# Table of band gap and mean nearest-neighbour distance for films with (11-20) faces that contain oxygen

The table below lists the band gap and mean nearest-neighbour distance of 18 films with (11-20) faces that contain oxygen, which I calculated with PBEsol in VASP 6.6.1.

| crystal | crystal structure | film | band gap (eV) | mean nearest-neighbour distance (Å) |
|---|---|---|---|---|
| AlAuO2(11-20) | R-3m | 5.8 Å | 0.754 | 1.874 |
| LaCuO2(11-20) | R-3m | 9.5 Å | 1.874 | 1.921 |
| ScInO3(11-20) | R3m | 6.8 Å | 2.335 | 2.017 |
| Y2SO2(11-20) | P-3m1 | 7.5 Å | 2.568 | 2.277 |
| LaMg2TaO6(11-20) | R-3 | 11.1 Å | 3.798 | 2.006 |
| YScO3(11-20) | R3c | 8.3 Å | 3.627 | 2.077 |
| NaMoSO(11-20) | R3m | 6.1 Å | 0.000 | 2.150 |
| Li2In2S3O(11-20) | – | 8 Å, O at the surface | 2.413 | 2.202 |
| NbCuO3(11-20) | R-3c | 10.3 Å | 0.897 | 1.879 |
| LaYO3(11-20) | P-3m1 | 3.8 Å | 2.858 | 2.162 |
| LiTaO2(11-20) | P6_3/mmc | 4.3 Å | 0.000 | 1.925 |
| Al3GaO6(11-20) | R-3 | 4.8 Å | 2.880 | 1.762 |
| CoPtO2(11-20) | R-3m | 5.6 Å | 0.000 | 1.875 |
| ZnCdO2(11-20) | R3m | 10.1 Å | 0.675 | 1.980 |
| YAlO3(11-20) | R-3c | 7.9 Å | 3.989 | 1.929 |
| LiGaO2(11-20) | R-3m | 7.3 Å | 2.451 | 1.931 |
| AlGaCu2O4(11-20) | P-3m1 | 4.4 Å | 0.881 | 1.817 |
| BeO(11-20) | wurtzite | 8.1 Å | 6.051 | 1.587 |

Averaged over the 4 crystals that contain yttrium, the band gap is 3.260 eV, against 1.786 eV for the rest. Within this table, the mean nearest-neighbour distance does not follow the band gap in either direction.